### Calculated mean nearest-neighbour distance, maximum zone-centre phonon frequency without LO shift and minimum optical phonon frequency for crystals that contain iodine

For this report, 16 crystals that contain iodine were studied. Their mean nearest-neighbour distance, maximum zone-centre phonon frequency without LO shift and minimum optical phonon frequency, as calculated with PET-OMat-S in UPET 0.3.1, are shown in the table. The mean atomic mass is included for comparison. It is found from the formula rather than from the calculations.

```
crystal	mean nearest-neighbour distance (Å)	max. phonon at Γ, no LO shift (cm⁻¹)	min. optical phonon at Γ (cm⁻¹)	mean atomic mass (u)
Na2CaIN (P4/mmm)	2.63	320	62.4	45.4
La2Co2I (P-6m2)	2.84	221	52.5	104.5
CaZnIN (R3m)	2.53	336	51.9	61.6
MgZnPI (P3m1)	2.47	370	50.8	61.9
NaBiPI (R3m)	2.96	262	50.0	97.5
Pd2Sb2PI (P2_1)	2.61	264	44.3	102.4
BaPI (Cc)	2.89	173	32.2	98.4
Cu2IBr (R3m)	2.52	153	28.7	83.5
NaScI2N2 (P4/mbm)	2.31	1826	26.4	58.3
NaGeI3 (P2_1/m)	2.86	170	17.9	95.3
Na4SrSe2I2 (P4/mmm)	2.96	245	-25.7	65.7
Cs2MnCuI6 (P-3m1)	3.11	143	-35.4	114.6
CsCu2I3 (Cmcm)	2.88	143	-38.2	106.8
RbKSn2I6 (P4/mmm)	3.39	111	-44.8	112.3
K3LuI6 (Fm-3m)	3.30	137	-47.9	105.4
Sc2Ni2I3N3 (P-6m2)	2.30	423	-251.2	63.0
```

The mean nearest-neighbour distance ranges from 2.30 Å for Sc2Ni2I3N3 up to 3.39 Å for RbKSn2I6. In most cases, a crystal with a higher maximum zone-centre phonon frequency without LO shift has a smaller mean nearest-neighbour distance. NaBiPI and Cu2IBr go against this tendency. NaBiPI has the higher maximum zone-centre phonon frequency without LO shift of the two (262 cm⁻¹ against 153 cm⁻¹), but its mean nearest-neighbour distance (2.96 Å) is larger than that of Cu2IBr (2.52 Å). The table uses negative numbers to mark imaginary phonon frequencies. When such a frequency appears, the structure cannot be stable in this form.